Ran 6 point defects in crystals that contain magnesium in ABINIT 10.8.3 with PBE. The table lists the resulting substitution energy and maximum gap near the Fermi level.

\begin{tabular}{lrrrr}
\hline
crystal & crystal structure & defect & substitution energy (eV) & max. gap near the Fermi level (eV) \\
\hline
Mg2ZnO3 & Immm & Ga-doped, cell of 30 atoms & 1.315 & 2.350 \\
MgTiO3 & R-3 & V-doped, cell of 40 atoms & 2.574 & 2.623 \\
MgZn2O3 & Cm & Al-doped, cell of 36 atoms & -2.699 & 1.382 \\
Mg3Zn5O8 & Imm2 & La-doped, cell of 32 atoms & 0.024 & 1.543 \\
MgHg4S5 & R3m & Sb-doped, cell of 30 atoms & 1.037 & 0.254 \\
BaMgCl2F2 & Cm & Se-doped, cell of 24 atoms & 3.059 & 3.515 \\
\hline
\end{tabular}

Most crystals here follow one pattern. The higher the substitution energy, the larger the maximum gap near the Fermi level. A few break it. Sb-doped MgHg4S5 and Al-doped MgZn2O3 go against this. Substitution energy: 1.037 eV for Sb-doped MgHg4S5, −2.699 eV for Al-doped MgZn2O3. Maximum gap near the Fermi level: 0.254 eV for Sb-doped MgHg4S5, 1.382 eV for Al-doped MgZn2O3. So Sb-doped MgHg4S5 has the higher substitution energy but the smaller maximum gap near the Fermi level. Se-doped BaMgCl2F2 has the highest substitution energy in the table, 3.059 eV. Al-doped MgZn2O3 has the lowest, −2.699 eV. Of these crystals, 3 contain zinc. Their substitution energies average −0.453 eV, against 2.223 eV for the others.